Sheets that contain tellurium: calculated electron affinity, effective electron mass and ionisation energy

For 6 sheets that contain tellurium, electron affinity, effective electron mass and ionisation energy were computed using r2SCAN in VASP, and the results are collected below. The crystal structures were relaxed beforehand with r2SCAN+D3(BJ).

```
crystal,form,electron affinity (eV),electron mass (mₑ),ionisation energy (eV)
Mo2TeSe2S,2 layers,4.130,0.63,5.5
WMoTeSe3,2 layers,3.656,0.51,4.7
AsPTe3,single layer,4.073,0.13,4.6
BiSbTe2Se,single layer,4.365,0.13,5.3
Bi2Te2S,2 layers,4.513,0.10,5.4
Bi2Te2Se,2 layers,4.545,0.10,5.4
```

Splitting the table, the 3 crystals that contain bismuth give a mean effective electron mass of 0.11 mₑ, and the remaining ones 0.42 mₑ. A larger effective electron mass tends to come with a smaller electron affinity in this set. Compare Mo2TeSe2S with WMoTeSe3. The effective electron mass of Mo2TeSe2S is 0.63 mₑ, that of WMoTeSe3 0.51 mₑ, and yet the electron affinity of Mo2TeSe2S (4.130 eV) is larger than that of WMoTeSe3 (3.656 eV).